Below are 8 crystals of space group R-3 with their band gaps. The values come from calculations with rSCAN, run in VASP 6.6.1. The geometries come from an earlier relaxation with r2SCAN. Unlike the other values, the mean atomic mass follows directly from the formula.

| crystal | mean atomic mass (u) | band gap (eV) |
|---|---|---|
| La3Pt2 | 161 | 0.00 |
| La2NiHgO6 | 63 | 1.10 |
| La2ZnNiO6 | 50 | 1.18 |
| La4ZrSi2O12 | 47 | 4.35 |
| AlIn2RuO6 | 45 | 0.00 |
| Ti3NiS6 | 39 | 0.00 |
| SrTiO3 | 37 | 4.11 |
| Sc2AlRuO6 | 31 | 0.49 |

Sorting these crystals by mean atomic mass gives no clear order in band gap.